Calculated formation energy and volume per atom for crystals of space group Pm that contain nitrogen

Logged here are 11 crystals of space group Pm that contain nitrogen with their formation energy and volume per atom, computed at the MACE-MPA-0 level using MACE. The column of mean atomic mass comes from the chemical formula, not from the calculations.

\begin{tabular}{lrrr}
\hline
crystal & formation energy (eV/atom) & mean atomic mass (u) & volume per atom (Å³) \\
\hline
Sc4AlInN6 & -1.41 & 34 & 11.2 \\
Al3Ga2In3N8 & -0.61 & 42 & 12.7 \\
ZrSi2N4 & -1.00 & 29 & 12.4 \\
HfTiMo2N2 & -0.85 & 74 & 12.7 \\
Al2Ga2PN3 & -0.70 & 33 & 13.1 \\
Y3Al3Ga2N8 & -1.11 & 37 & 13.5 \\
YScGaN3 & -1.15 & 41 & 12.4 \\
SiGeSnN4 & -0.29 & 39 & 13.3 \\
SiSn5N8 & 0.06 & 52 & 15.9 \\
ScGaIn2N4 & -0.48 & 50 & 14.6 \\
HfSi2Ge3N8 & -0.64 & 40 & 12.6 \\
\hline
\end{tabular}

For volume per atom, the extremes are SiSn5N8 at 15.9 Å³ and Sc4AlInN6 at 11.2 Å³, the former being the largest and the latter the smallest in the set. By and large, the volume per atom rises with the formation energy. Crystals whose formation energy is higher tend to have a volume per atom that is larger. It does not hold for HfSi2Ge3N8 against Y3Al3Ga2N8: formation energy -0.64 eV/atom against -1.11 eV/atom, but volume per atom 12.6 Å³ against 13.5 Å³, so the volume per atom of HfSi2Ge3N8 is smaller.